### Point defects in crystals that contain oxygen and their calculated gap between filled and empty levels and outward shift of the neighbours

This table covers 11 point defects in crystals that contain oxygen. For each crystal it gives the gap between filled and empty levels and outward shift of the neighbours. The values come from calculations with PBEsol, run in the unnamed plane-wave code.

| crystal | crystal structure | defect | gap between filled and empty levels (eV) | mean outward shift of neighbours (Å) |
|---|---|---|---|---|
| SiGeO4 | C2 | O vacancy (site 3 of 5), cell of 35 atoms | 3.97 | -0.31 |
| Mg2AlInP2O10 | P2_1 | O vacancy (site 5 of 10), cell of 31 atoms | 3.45 | -0.23 |
| Mg3Zn5O8 | P3m1 | O vacancy (site 7 of 8), cell of 47 atoms | 1.46 | -0.23 |
| Mg2ZnCdO4 | P3m1 | Mg-on-Cd antisite, cell of 32 atoms | 1.34 | -0.17 |
| ZnO | P4_2/mnm | O vacancy, +3% biaxial strain in the (001) plane, cell of 31 atoms | 1.56 | -0.15 |
| Sr2HfTiO6 | I4/m | Hf-on-Ti antisite, cell of 40 atoms | 2.96 | 0.08 |
| In2Ag3BiO6 | C2/m | Ag vacancy (site 2 of 2), cell of 35 atoms | 0.00 | 0.08 |
| LaLuY2O6 | P3m1 | La-on-Y antisite (4-fold site), cell of 30 atoms | 3.72 | 0.08 |
| LaAlO3 | R-3c | Al vacancy, cell of 39 atoms | 0.00 | 0.09 |
| Ti2AlCuO6 | R3 | Al vacancy, cell of 39 atoms | 0.00 | 0.19 |
| La5YO9 | Cm | La vacancy (site 1 of 5), cell of 44 atoms | 0.00 | 0.29 |

In most cases, the crystal with the larger gap between filled and empty levels has the smaller outward shift of the neighbours. The La-on-Y antisite in LaLuY2O6 and the O vacancy in Mg3Zn5O8 go against this tendency. The gap between filled and empty levels of the La-on-Y antisite in LaLuY2O6 is larger, at 3.72 eV against 1.46 eV. Yet its outward shift of the neighbours is larger, at 0.08 Å against -0.23 Å.